**Calculated electron mean free path at 300 K, volume per atom and basal-plane phonon-limited resistivity at 300 K of crystals of three elements**

Listed in this table are 6 crystals of three elements, together with their electron mean free path at 300 K, volume per atom and basal-plane phonon-limited resistivity at 300 K. All values were calculated with r2SCAN using the unnamed code.

```
crystal  structure  electron mean free path at 300 K (nm)  volume per atom (Å³)  basal-plane phonon-limited resistivity at 300 K (μΩ cm)
Ti2InC    P6_3/mmc                                   18.4                 15.01                                                        9
W2MoC3       P-6m2                                   23.3                 10.39                                                       11
ScHfN2      P4/mmm                                   10.8                 11.41                                                       10
IrRuO4     P-42_1m                                   11.1                 10.50                                                       12
PdTeSe        P3m1                                    6.4                 22.51                                                       25
BaMgGa3      I-4m2                                    6.7                 23.67                                                       29
```

The volume per atom ranges from 10.39 Å³ for W2MoC3 to 23.67 Å³ for BaMgGa3. Crystals with a larger volume per atom tend, on the whole, to have a shorter electron mean free path at 300 K. Compare Ti2InC and ScHfN2: the volume per atom is larger for Ti2InC (15.01 Å³ against 11.41 Å³), whereas the electron mean free path at 300 K of Ti2InC is longer (18.4 nm against 10.8 nm). This does not follow the tendency. The electron mean free path at 300 K of W2MoC3 is 23.3 nm, that of IrRuO4 is 11.1 nm, even though the two crystals hardly differ in volume per atom (10.39 Å³ and 10.50 Å³).